Calculated mean nearest-neighbour distance and density of states near the Fermi level of sheets that contain gallium

Here is what I got for 9 sheets that contain gallium. The table lists their mean nearest-neighbour distance and density of states near the Fermi level, all calculated with PBEsol in GPAW.

```
crystal	mean nearest-neighbour distance (Å)	DOS within 0.2 eV of the Fermi level (states/eV per atom)
AlGa2Sb3Te9	2.84	0.23
GaSbTe2S	2.75	0.35
GaSbSe3	2.67	0.31
NaGaSe2	2.66	1.31
GaAuTeSe	2.53	0.60
GaHgSeS	2.50	0.45
GaCuTe2	2.49	0.61
GaAuSeS	2.44	0.58
GaAgSeS	2.42	0.68
```

AlGa2Sb3Te9 has the largest mean nearest-neighbour distance in the table at 2.84 Å, and GaAgSeS has the smallest mean nearest-neighbour distance at 2.42 Å. I see a tendency for a larger mean nearest-neighbour distance to come with a lower density of states near the Fermi level, with a few entries that don't follow it. One case that doesn't fit is NaGaSe2 compared with GaAuSeS. The mean nearest-neighbour distance of NaGaSe2 is 2.66 Å and that of GaAuSeS is 2.44 Å, but the density of states near the Fermi level of NaGaSe2 (1.31 states/eV per atom) is higher than the 0.58 states/eV per atom of GaAuSeS. The mean nearest-neighbour distance of GaSbSe3 (2.67 Å) is very close to that of NaGaSe2 (2.66 Å). Their density of states near the Fermi level is not: I get 0.31 states/eV per atom and 1.31 states/eV per atom.